Table of computed effective electron mass and minimum direct gap for crystals that contain gallium

For 9 crystals that contain gallium, the table reports the effective electron mass and minimum direct gap. All entries come from HSE06 calculations that we run in VASP 6.6.1. A preceding relaxation with r2SCAN provides the crystal structures used here.

```
crystal,structure,electron mass (mₑ),minimum direct gap (eV)
GaIn2As2P,I-4m2,0.05,0.9
Ga4BSb2As3,R3m,0.07,0.4
Ga4SbAs2P,P-42m,0.08,0.9
NbGaPt,half-Heusler,0.18,1.1
AgGaS2,I-42d,0.19,2.3
ScGa5N6,P3m1,0.22,3.3
MgGaInO4,Imma,0.29,3.9
Sc2AlGaN4,P3m1,0.29,4.0
Ga2TeSeS,Cc,0.39,2.9
```

The effective electron mass ranges from 0.05 mₑ for GaIn2As2P to 0.39 mₑ for Ga2TeSeS. The effective electron mass and the minimum direct gap follow a common trend: where the effective electron mass is larger, the minimum direct gap is usually larger too. Ga2TeSeS and MgGaInO4 illustrate a departure: the effective electron mass is 0.39 mₑ for Ga2TeSeS and 0.29 mₑ for MgGaInO4, but the minimum direct gap of Ga2TeSeS (2.9 eV) is smaller than that of MgGaInO4 (3.9 eV). For the 3 entries that contain arsenic, the average effective electron mass comes to 0.07 mₑ, while the remaining entries average 0.26 mₑ.

Whether all of these crystals can be prepared remains open from such calculations, since some exist only on paper.